**Calculated values: shear modulus, c-axis thermal expansion coefficient at 300 K and density of crystals of three elements**

For 9 crystals of three elements, the shear modulus, c-axis thermal expansion coefficient at 300 K and density were computed with PBEsol using VASP 6.6.1, and the results are given in the table.

```
crystal	structure	shear modulus (GPa)	c-axis thermal expansion coefficient at 300 K (×10⁻⁶/K)	density (g/cm³)
TaV2N3	R32	253	3.81	9.8
CdHgO2	R-3m	12	4.19	8.7
CoAgO2	P6_3/mmc	58	6.32	7.7
CdPb2S3	P-3m1	26	24.37	7.3
SrZn2N2	P-3m1	83	14.16	6.2
KSnBi	P6_3mc	12	45.88	5.4
SrMg2Sb2	P-3m1	27	17.51	4.2
K2NiCl4	P4/mmm	9	60.17	2.4
LiBeP	P4/nmm	45	19.14	2.0
```

In most cases, a crystal with a larger c-axis thermal expansion coefficient at 300 K than another has the lower density of the two. Compared with SrMg2Sb2, CdPb2S3 has a larger c-axis thermal expansion coefficient at 300 K (24.37 ×10⁻⁶/K versus 17.51 ×10⁻⁶/K) but a higher density (7.3 g/cm³ versus 4.2 g/cm³), contrary to the general pattern.